All values in the table are calculated. They cover the defect formation energy and gap between filled and empty levels of 9 oxygen interstitials and come from PBEsol runs in GPAW 26.7.0.

| crystal | crystal structure | defect | defect formation energy (eV) | gap between filled and empty levels (eV) |
|---|---|---|---|---|
| YPtBi | R3m | O interstitial, −1.5% biaxial strain in the (111) plane, cell of 25 atoms | -1.6 | 0.000 |
| Y2O3 | P-3m1 | O interstitial, cell of 31 atoms | 0.3 | 3.924 |
| Al2InN3 | P3m1 | O interstitial, cell of 37 atoms | 0.4 | 0.710 |
| CaBrF | P4/nmm | O interstitial, cell of 25 atoms | 0.6 | 2.448 |
| ZrTiPb2O6 | Pmm2 | O interstitial, cell of 31 atoms | 0.7 | 1.551 |
| NaAuO2 | Cmcm | O interstitial, cell of 33 atoms | 0.8 | 1.198 |
| InN | wurtzite | O interstitial, cell of 37 atoms | 0.8 | 0.000 |
| MgZn2CdO4 | P3m1 | O interstitial, cell of 33 atoms | 1.4 | 0.590 |
| MgAlInO4 | R3m | O interstitial, cell of 29 atoms | 1.8 | 2.161 |

Of the crystals listed, 5 contain oxygen. Their mean gap between filled and empty levels is 1.885 eV, compared with 0.789 eV for the rest. The gap between filled and empty levels and the defect formation energy do not appear to be related here in any clear way.

The energies are for neutral defects, taking the pure elements as the source and sink of atoms.